### Table: maximum atomic spin moment, maximum shift of a host atom and maximum gap near the Fermi level of nitrogen vacancies

This table covers 6 nitrogen vacancies. It shows maximum atomic spin moment, maximum shift of a host atom and maximum gap near the Fermi level. These were computed with PBEsol, using VASP.

```json
[
  {"crystal": "ScAl5N6", "crystal structure": "Cm", "defect": "N vacancy (site 1 of 6), cell of 35 atoms", "max. spin moment of an atom (μB)": 0.223, "max. shift of a host atom (Å)": 0.15, "max. gap near the Fermi level (eV)": 1.77},
  {"crystal": "ZnCdC4S4N4", "crystal structure": "I-4", "defect": "N vacancy, cell of 27 atoms", "max. spin moment of an atom (μB)": 0.336, "max. shift of a host atom (Å)": 0.87, "max. gap near the Fermi level (eV)": 1.70},
  {"crystal": "Hf3Si3N8", "crystal structure": "C2", "defect": "N vacancy (site 4 of 4), cell of 27 atoms", "max. spin moment of an atom (μB)": 0.302, "max. shift of a host atom (Å)": 0.30, "max. gap near the Fermi level (eV)": 1.27},
  {"crystal": "Sc2AlGaN4", "crystal structure": "P3m1", "defect": "N vacancy (next to 1 Al and 3 Sc), cell of 31 atoms", "max. spin moment of an atom (μB)": 0.124, "max. shift of a host atom (Å)": 0.06, "max. gap near the Fermi level (eV)": 1.27},
  {"crystal": "ScAlN2", "crystal structure": "P3m1", "defect": "N vacancy (next to 1 Al and 3 Sc), cell of 35 atoms", "max. spin moment of an atom (μB)": 0.122, "max. shift of a host atom (Å)": 0.09, "max. gap near the Fermi level (eV)": 1.13},
  {"crystal": "Al2B3N5", "crystal structure": "Cm", "defect": "N vacancy (site 5 of 5), cell of 29 atoms", "max. spin moment of an atom (μB)": 0.122, "max. shift of a host atom (Å)": 0.57, "max. gap near the Fermi level (eV)": 1.12}
]
```

There is a tendency here. A larger maximum atomic spin moment mostly means a larger maximum gap near the Fermi level. The N vacancy in ZnCdC4S4N4 and the N vacancy in ScAl5N6 are one exception. The maximum atomic spin moment of the N vacancy in ZnCdC4S4N4 is larger (0.336 μB against 0.223 μB). But its maximum gap near the Fermi level is smaller (1.70 eV against 1.77 eV). The largest maximum gap near the Fermi level in the table belongs to the N vacancy in ScAl5N6. The smallest belongs to the N vacancy in Al2B3N5.